## Maximum atomic spin moment and mean nearest-neighbour distance of films that contain platinum

Below you'll find the maximum atomic spin moment and mean nearest-neighbour distance of 9 films that contain platinum. Everything was calculated in the unnamed code at the PBE level.

```
crystal,crystal structure,film,max. spin moment of an atom (μB),mean nearest-neighbour distance (Å)
NiPt(101),P4/mmm,4.3 Å,0.83,2.595
CuAuPtRu(110),Pmm2,4.5 Å,0.31,2.597
VCrPt4(100),C2/m,4.2 Å,3.15,2.658
Fe2NiPt(010),C2/m,8.0 Å,3.02,2.486
Ni3Pt(111),Cu3Au type,6.3 Å,0.86,2.540
CoCuAuPt(110),Pmm2,6.7 Å,2.03,2.603
CoPt(11-20),R-3m,5.4 Å,2.05,2.505
FeCo2Pt(110),–,"8 Å, Pt at the surface",2.82,2.446
TiAl2CoPt2(010),Amm2,7.8 Å,0.77,2.485
```

If you try to line up maximum atomic spin moment against mean nearest-neighbour distance here, no pattern really shows up. The range of mean nearest-neighbour distance runs from 2.446 Å for FeCo2Pt(110) up to 2.658 Å for VCrPt4(100).